The following entries cover 8 films that contain nitrogen. Their ionisation energy and mean nearest-neighbour distance are calculated values, obtained with PBE in the unnamed code.

| crystal | crystal structure | film | ionisation energy (eV) | mean nearest-neighbour distance (Å) |
|---|---|---|---|---|
| AlBN2(010) | Pmc2_1 | 20.1 Å | 5.219 | 1.67 |
| SiGeSnN4(010) | P2_1/m | 6.3 Å | 5.908 | 1.77 |
| Al2PN(11-20) | P3m1 | 7.0 Å | 5.320 | 1.97 |
| ScAl3Ga2N6(010) | C2/m | 8.9 Å | 4.934 | 1.98 |
| AlGaIn3As3N2(010) | Cm | 7.8 Å | 5.005 | 2.16 |
| YScInN3(100) | Imm2 | 10.0 Å | 3.781 | 2.17 |
| YSc4N5(100) | C2/m | 18.8 Å | 3.810 | 2.17 |
| Sc3InN4(110) | P4/mmm | 9.1 Å | 3.931 | 2.21 |

A larger mean nearest-neighbour distance generally goes with a lower ionisation energy in this table, with some exceptions. The tendency does not hold for Sc3InN4(110) and YScInN3(100). With a mean nearest-neighbour distance of 2.21 Å, Sc3InN4(110) exceeds YScInN3(100) (2.17 Å), while its ionisation energy of 3.931 eV is higher than the 3.781 eV of YScInN3(100). Splitting the table gives a mean ionisation energy of 4.114 eV for the 4 crystals that contain scandium and of 5.363 eV for all others. Close agreement in mean nearest-neighbour distance between AlGaIn3As3N2(010) and YScInN3(100) (2.16 Å against 2.17 Å) is not matched in ionisation energy, where the values are 5.005 eV and 3.781 eV.